## Table of electron affinity and minimum direct gap for films with (11-20) faces

The table lists 6 films with (11-20) faces with their electron affinity and minimum direct gap. All values were calculated with HSE06 in VASP 6.6.1. The crystal structures had been relaxed with r2SCAN before these calculations.

| crystal | crystal structure | film | electron affinity (eV) | minimum direct gap (eV) |
|---|---|---|---|---|
| CaSb2O6(11-20) | P-31m | 10.6 Å | 4.78 | 3.577 |
| In4CdP4Se(11-20) | R3m | 8.4 Å | 3.81 | 1.919 |
| Sn2Pb3Se4S(11-20) | R3m | 6.4 Å | 3.76 | 1.069 |
| LiTaO3(11-20) | R3c | 7.8 Å | 3.50 | 4.615 |
| MgZnO2(11-20) | P3m1 | 6.5 Å | 2.98 | 3.868 |
| MgO(11-20) | wurtzite | 9.9 Å | 2.08 | 4.649 |

As a rule, a larger minimum direct gap comes with a smaller electron affinity. The trend is clear but not strict. CaSb2O6(11-20) and Sn2Pb3Se4S(11-20) go against this tendency. CaSb2O6(11-20) has the larger minimum direct gap of the two (3.577 eV against 1.069 eV). Yet its electron affinity is larger (4.78 eV against 3.76 eV). LiTaO3(11-20) and MgO(11-20) have nearly the same minimum direct gap, at 4.615 eV and 4.649 eV. Their values of the electron affinity differ clearly, at 3.50 eV and 2.08 eV. The largest value of the minimum direct gap is 4.649 eV, for MgO(11-20). The smallest is 1.069 eV, for Sn2Pb3Se4S(11-20).